The table below listed the density of states near the Fermi level and work function of 11 films that contain cobalt, all calculated with LDA in VASP 6.6.1. The structures used here had first been relaxed with a different method, PBEsol.

<table>
<tr><th>crystal</th><th>crystal structure</th><th>film</th><th>DOS within 0.2 eV of the Fermi level (states/eV per atom)</th><th>work function (eV)</th></tr>
<tr><td>CoRh(10-11)</td><td>R-3m</td><td>9.0 Å</td><td>1.545</td><td>5.167</td></tr>
<tr><td>CoPt(11-20)</td><td>WC type</td><td>6.7 Å</td><td>1.489</td><td>5.267</td></tr>
<tr><td>TiCoMo(010)</td><td>Ima2</td><td>11.7 Å</td><td>1.196</td><td>3.979</td></tr>
<tr><td>Co2C(100)</td><td>Pnnm</td><td>6.5 Å</td><td>1.071</td><td>5.027</td></tr>
<tr><td>AlCo(001)</td><td>P2_13</td><td>9.1 Å</td><td>1.037</td><td>4.728</td></tr>
<tr><td>CoCu2(001)</td><td>I4/mmm</td><td>16.5 Å</td><td>0.933</td><td>4.994</td></tr>
<tr><td>Al2CoNi(001)</td><td>P2_1</td><td>13.7 Å</td><td>0.696</td><td>4.687</td></tr>
<tr><td>CoSi2(110)</td><td>–</td><td>8 Å, Si at the surface</td><td>0.663</td><td>5.209</td></tr>
<tr><td>CoAuSi2(100)</td><td>Pmn2_1</td><td>7.0 Å</td><td>0.449</td><td>5.021</td></tr>
<tr><td>CoNiSi4(100)</td><td>Pmmn</td><td>7.5 Å</td><td>0.408</td><td>5.232</td></tr>
<tr><td>Co2NiSi6(10-10)</td><td>P-3m1</td><td>9.8 Å</td><td>0.381</td><td>5.186</td></tr>
</table>

We found no clear connection between work function and density of states near the Fermi level among these crystals. We split the table into the 4 crystals that contain silicon and the others. The mean work function was 5.162 eV for the first group and 4.836 eV for the second.